## Calculated work function, density of states near the Fermi level and net spin moment per atom of films that contain cobalt

For 7 films that contain cobalt, work function, density of states near the Fermi level and net spin moment per atom were computed with the unnamed code at the r2SCAN level and are collected below. The structures used here come from relaxations with LDA.

```json
[
  {"crystal": "Fe3CoB2(110)", "crystal structure": "Fmm2", "film": "3.5 Å", "work function (eV)": 4.15, "DOS within 0.2 eV of the Fermi level (states/eV per atom)": 0.530, "net moment per atom (μB)": 1.43},
  {"crystal": "Co2Pt3Ir(11-20)", "crystal structure": "–", "film": "8 Å, Ir at the surface", "work function (eV)": 5.11, "DOS within 0.2 eV of the Fermi level (states/eV per atom)": 0.908, "net moment per atom (μB)": 0.96},
  {"crystal": "CoPt(11-20)", "crystal structure": "R-3m", "film": "6.6 Å", "work function (eV)": 4.76, "DOS within 0.2 eV of the Fermi level (states/eV per atom)": 0.914, "net moment per atom (μB)": 1.22},
  {"crystal": "Co2Ni2Pd(110)", "crystal structure": "I4mm", "film": "3.5 Å", "work function (eV)": 4.79, "DOS within 0.2 eV of the Fermi level (states/eV per atom)": 0.945, "net moment per atom (μB)": 1.18},
  {"crystal": "Co2NiPt3(11-20)", "crystal structure": "–", "film": "8 Å, Ni at the surface", "work function (eV)": 4.76, "DOS within 0.2 eV of the Fermi level (states/eV per atom)": 0.912, "net moment per atom (μB)": 1.04},
  {"crystal": "FeCo2Pt(010)", "crystal structure": "C2/m", "film": "7.7 Å", "work function (eV)": 4.40, "DOS within 0.2 eV of the Fermi level (states/eV per atom)": 0.872, "net moment per atom (μB)": 1.75},
  {"crystal": "FeCo2Pt3(11-20)", "crystal structure": "–", "film": "8 Å, Fe at the surface", "work function (eV)": 4.75, "DOS within 0.2 eV of the Fermi level (states/eV per atom)": 0.804, "net moment per atom (μB)": 1.38}
]
```

A larger net spin moment per atom mostly goes with a smaller work function, though not in every case. For Co2Ni2Pd(110) and Co2NiPt3(11-20), the trend is reversed: 1.18 μB against 1.04 μB in net spin moment per atom, but 4.79 eV against 4.76 eV in work function, so the work function of Co2Ni2Pd(110) is larger. The 3 crystals that contain iron have a mean net spin moment per atom of 1.52 μB, the others 1.10 μB.